We calculated the effective electron mass, effective hole mass and minimum optical phonon frequency of 8 crystals that contain copper using PBEsol as implemented in the unnamed code, and the results are collected in the following table.

```
crystal	structure	electron mass (mₑ)	hole mass (mₑ)	min. optical phonon at Γ (cm⁻¹)
Li2CuPS4	I-4	1.2	1.1	81.8
TaCu3Se4	P-43m	1.1	0.6	74.4
LiCuO	Cmme	0.5	0.7	-129.9
Cu2GePbS4	I-4	0.4	0.8	33.0
Al2CuAgS4	I-4	0.2	0.7	54.2
ZnCu2SiSeS3	Cm	0.2	0.5	75.0
Ga3CuP2S2	P-4m2	0.1	0.3	72.8
ZnCuAgGeS4	I-4	0.1	0.2	57.7
```

The minimum optical phonon frequency is highest for Li2CuPS4 (81.8 cm⁻¹) and lowest for LiCuO (-129.9 cm⁻¹). The effective electron mass does not follow the minimum optical phonon frequency in any evident way across this set. With minimum optical phonon frequencies of 74.4 cm⁻¹ and 75.0 cm⁻¹, TaCu3Se4 and ZnCu2SiSeS3 are nearly alike in this respect, whereas their effective electron masses, 1.1 mₑ and 0.2 mₑ, are clearly not. In the phonon frequencies listed in this table, negative values denote imaginary frequencies, which indicate that the structure is not stable in this form.